## Data brief: density of states near the Fermi level, distance to the site's neighbours and change in volume per atom of point defects in crystals that contain oxygen

The table lists the density of states near the Fermi level, distance to the site's neighbours and change in volume per atom of 6 point defects in crystals that contain oxygen, calculated with LDA in VASP.

| crystal | crystal structure | defect | DOS within 0.4 eV of the Fermi level (states/eV per atom) | mean distance to neighbours (Å) | change in volume (%) |
|---|---|---|---|---|---|
| IrRu3O8 | P2/m | 12.5% N | 0.6 | 1.904 | 0.276 |
| CuO | P4_2/mmc | 25% N | 0.4 | 1.871 | −1.259 |
| VMnO4 | Cmmm | Sn-doped, cell of 24 atoms | 0.4 | 2.028 | 3.867 |
| Ba2TaFeO6 | P4/mmm | 16.7% H | 0.4 | 1.987 | −1.901 |
| BaSrNb2O6 | P4/mmm | 16.7% F | 0.3 | 2.039 | 2.161 |
| LiInO | P4/mmm | 12.5% Mg, −1.5% biaxial strain in the (001) plane | 0.1 | 2.023 | 2.187 |

Of all entries, BaSrNb2O6 with 16.7% F gave the largest distance to the site's neighbours (2.039 Å) and CuO with 25% N the smallest (1.871 Å). The change in volume per atom mostly rose with the distance to the site's neighbours across the table. Ba2TaFeO6 with 16.7% H (distance to the site's neighbours 1.987 Å, change in volume per atom −1.901 %) and IrRu3O8 with 12.5% N (distance to the site's neighbours 1.904 Å, change in volume per atom 0.276 %) did not fit: the crystal with the larger distance to the site's neighbours had the smaller change in volume per atom.